## Computed density of states near the Fermi level and distance to the site's neighbours for a set of point defects in crystals that contain silver

The 9 point defects in crystals that contain silver below are listed with their density of states near the Fermi level and distance to the site's neighbours, computed by PBEsol in the unnamed code.

| crystal | crystal structure | defect | DOS within 0.4 eV of the Fermi level (states/eV per atom) | mean distance to neighbours (Å) |
|---|---|---|---|---|
| Ba2Ag2BiP | P-6m2 | 5.56% Cs | 0.1 | 3.6222 |
| AgAuHg2 | Pmm2 | 12.5% Pd, −1.5% biaxial strain in the (001) plane | 0.3 | 2.9387 |
| InAgSe2 | R-3m | 12.5% Bi | 0.3 | 2.9322 |
| In4CuAg | I422 | Li-doped, cell of 24 atoms | 0.4 | 2.8894 |
| ScAgSn | P-62m | In-doped, cell of 27 atoms | 0.3 | 2.8516 |
| Al4Ag3 | I4/mmm | Cu-doped, cell of 35 atoms | 0.3 | 2.8361 |
| Ag3Pt | Cu3Au type | Pd-doped, cell of 32 atoms | 0.4 | 2.8335 |
| BaAg2Ge2 | I4/mmm | 25% Ga | 0.4 | 2.6546 |
| Mn3AgN | P-4m2 | Mg-doped, cell of 30 atoms | 0.9 | 2.0136 |

- A higher density of states near the Fermi level mostly goes with a smaller distance to the site's neighbours in these crystals.
- A deviation: Li-doped In4CuAg has density of states near the Fermi level 0.4 states/eV per atom and distance to the site's neighbours 2.8894 Å, while Cu-doped Al4Ag3 has density of states near the Fermi level 0.3 states/eV per atom and distance to the site's neighbours 2.8361 Å. Although the density of states near the Fermi level of Li-doped In4CuAg is higher, its distance to the site's neighbours is larger.
- Ba2Ag2BiP with 5.56% Cs has the largest distance to the site's neighbours in the table, 3.6222 Å. The smallest is that of Mg-doped Mn3AgN, 2.0136 Å.